Table of distance to the site's neighbours, change in volume per atom, substitution energy and maximum gap near the Fermi level for magnesium-doped crystals

Using the unnamed code at the HSE06 level, we calculated the distance to the site's neighbours, change in volume per atom, substitution energy and maximum gap near the Fermi level of 7 magnesium-doped crystals. The results are tabulated below.

| crystal | crystal structure | defect | mean distance to neighbours (Å) | change in volume (%) | substitution energy (eV) | max. gap near the Fermi level (eV) |
|---|---|---|---|---|---|---|
| ZrO2 | P2_1/c | Mg-doped, cell of 24 atoms | 2.1725 | −0.347 | 8.23 | 3.2 |
| CaWO4 | I4_1/a | Mg-doped, cell of 24 atoms | 2.3608 | −4.261 | 2.31 | 5.5 |
| Zn3Cd2Se4S | R3m | Mg-doped, cell of 40 atoms | 2.4909 | −0.556 | −1.49 | 1.9 |
| SrTiO3 | I4/mcm | Mg-doped, cell of 40 atoms | 2.6973 | −1.694 | 2.94 | 3.6 |
| ZnTe | wurtzite | Mg-doped, cell of 36 atoms | 2.7644 | 0.881 | −0.77 | 2.2 |
| PbS | rock salt | Mg-doped, cell of 32 atoms | 2.7690 | −1.979 | −1.41 | 0.8 |
| Na2Ge3P3 | C2/m | Mg-doped, cell of 32 atoms | 3.3158 | −0.984 | 1.44 | 1.3 |

Crystals with a larger maximum gap near the Fermi level generally have a higher substitution energy as well, although the trend is not without exceptions. Compare Mg-doped CaWO4 with Mg-doped ZrO2: the former has the larger maximum gap near the Fermi level, at 5.5 eV against 3.2 eV, but its substitution energy of 2.31 eV is lower than the 8.23 eV of Mg-doped ZrO2. The highest substitution energy in the table belongs to Mg-doped ZrO2, at 8.23 eV, and the lowest to Mg-doped Zn3Cd2Se4S, at −1.49 eV. Each defect is neutral, and its energy assumes that atoms are exchanged with the pure elements.